Below are 8 sheets that contain sulfur with their effective hole mass and minimum direct gap. The values come from calculations with PBE, run in VASP 6.6.1.

| crystal | hole mass (mₑ) | minimum direct gap (eV) |
|---|---|---|
| HfS2 | 0.3 | 2.09 |
| Ge5Pb3Se5S3 | 0.3 | 1.11 |
| Ge5Sn3Se5S3 | 0.4 | 1.18 |
| W3TeS5 | 0.5 | 1.69 |
| Mg2SiSe6S | 0.6 | 1.39 |
| SiPS3 | 0.7 | 1.72 |
| ReMoS4 | 1.1 | 0.63 |
| Mo2TeSeS2 | 5.9 | 1.44 |

The minimum direct gap does not follow the effective hole mass in any clear way. HfS2 has the largest minimum direct gap in the table, 2.09 eV. ReMoS4 has the smallest minimum direct gap, 0.63 eV.